Copper interstitials: maximum shift of a host atom and defect formation energy

Calculations with PBE+D3(BJ), run in GPAW, provide the maximum shift of a host atom and defect formation energy of the 13 copper interstitials listed below.

```
crystal    crystal structure                                                                       defect  max. shift of a host atom (Å)  defect formation energy (eV)
TiSn3Se8               P-3m1                                            Cu interstitial, cell of 37 atoms                           0.31                         0.465
GaS                     R-3m                                            Cu interstitial, cell of 29 atoms                           0.32                         2.077
WMoTe2Se2               P3m1                                            Cu interstitial, cell of 25 atoms                           0.25                         1.674
GaSe                P6_3/mmc                                            Cu interstitial, cell of 33 atoms                           0.10                         2.009
Ga2TeSe                 P3m1                                            Cu interstitial, cell of 49 atoms                           0.18                         1.435
ZrS2               CdI2 type  Cu interstitial, −4.5% biaxial strain in the (0001) plane, cell of 28 atoms                           0.12                        -0.317
HfSeS                   P3m1                                            Cu interstitial, cell of 37 atoms                           0.03                         0.388
W3MoSe8                P-6m2                                            Cu interstitial, cell of 37 atoms                           0.20                         1.964
Mo2TeS3                 P3m1                                            Cu interstitial, cell of 25 atoms                           0.23                         1.099
GaGeTe                  R-3m                                            Cu interstitial, cell of 25 atoms                           0.27                         1.448
SnSe2              CdI2 type                                            Cu interstitial, cell of 28 atoms                           0.35                         0.391
TiSe2              CdI2 type  Cu interstitial, −3.6% biaxial strain in the (0001) plane, cell of 28 atoms                           0.09                         0.219
Nb3Cl8                 P-3m1                                            Cu interstitial, cell of 45 atoms                           0.07                         1.528
```

Knowing the maximum shift of a host atom of a crystal in the table gives little indication of its defect formation energy. Splitting the table into the 4 crystals that contain gallium and the remainder gives mean defect formation energies of 1.742 eV and 0.823 eV, respectively. All defects considered are neutral, with energies given for atoms exchanged with the pure elements.